All values in the table were calculated with PBE+D3(BJ) using VASP. They cover the band gap and ionisation energy of 11 films that contain cadmium. The structures used here come from an earlier relaxation with PBEsol.

| crystal | crystal structure | film | band gap (eV) | ionisation energy (eV) |
|---|---|---|---|---|
| CdBiBrO2(010) | P2_1/m | 8.4 Å | 2.9 | 6.282 |
| Zn3Cd2S5(11-20) | R3m | 3.9 Å | 2.6 | 6.096 |
| MgZn2CdS4(11-20) | P3m1 | 9.8 Å | 2.5 | 6.147 |
| CdZnS2(11-20) | P3m1 | 7.9 Å | 2.2 | 6.110 |
| ZnCd2SeS2(100) | Imm2 | 4.1 Å | 2.2 | 5.845 |
| ZnCd2Te3(11-20) | P3m1 | 4.5 Å | 2.1 | 5.336 |
| ZnCdTe2(110) | I-42d | 11.1 Å | 1.6 | 5.165 |
| Cd3Te2Se(100) | I-4m2 | 9.0 Å | 1.3 | 5.306 |
| CdPbS2(10-10) | R-3m | 5.8 Å | 1.1 | 5.017 |
| Cd2SnO4(010) | Pbam | 5.0 Å | 0.9 | 5.633 |
| CdTe(10-10) | P3_121 | 9.1 Å | 0.6 | 4.978 |

The band gap follows the ionisation energy in most cases: a higher ionisation energy, a larger band gap. Compare Cd2SnO4(010) and ZnCdTe2(110): ionisation energy 5.633 eV and 5.165 eV, band gap 0.9 eV and 1.6 eV. Despite the higher ionisation energy, Cd2SnO4(010) has the smaller band gap.

CdBiBrO2(010) has the highest ionisation energy in the table (6.282 eV), and CdTe(10-10) has the lowest ionisation energy (4.978 eV). Splitting the table into the 4 crystals that contain tellurium and the rest gives mean ionisation energies of 5.196 eV and 5.876 eV.